**Crystals that contain europium: formation energy and net spin moment per atom**

All values in the following table come from PBE+U calculations in VASP 6.6.1 and give the formation energy and net spin moment per atom of 15 crystals that contain europium. Not every crystal here is necessarily one that can be made. Calculations of this kind do not settle that question, and some entries exist only on paper.

| crystal | structure | formation energy (eV/atom) | net moment per atom (μB) |
|---|---|---|---|
| EuRe2SiC | Cmcm | −0.208 | 0.00 |
| Eu2Al5Ag5 | Pmmm | −0.288 | 0.00 |
| EuTiO3 | I4/mcm | −3.536 | 0.00 |
| Eu2Co3Ni9As7 | P-6 | −0.430 | 0.00 |
| EuFe4P2 | P4_2/mnm | −0.464 | 0.23 |
| EuAlCo4 | P6/mmm | −0.064 | 0.36 |
| EuMn6Ge2Sn4 | P6/mmm | −0.120 | 0.51 |
| EuCu9Ag2 | P6_3/mmc | −0.031 | 0.59 |
| EuIr2Pb2 | P4/nmm | −0.035 | 1.42 |
| Eu4Zn12Pd | Im-3m | −0.189 | 1.74 |
| Eu3In7Ni2 | Cmmm | −0.341 | 1.78 |
| Eu3Al4Pt4 | Cmcm | −0.914 | 1.96 |
| Eu3AlSb3 | Cmce | −0.869 | 3.00 |
| Eu12Pd6Ge | Im-3 | −0.468 | 4.64 |
| Eu4TlIr | F-43m | −0.309 | 4.84 |

EuFe4P2 and Eu12Pd6Ge have nearly the same formation energy, −0.464 eV/atom and −0.468 eV/atom, yet their net spin moment per atom differs clearly, at 0.23 μB and 4.64 μB. In this table the formation energy and the net spin moment per atom show no clear relation to each other.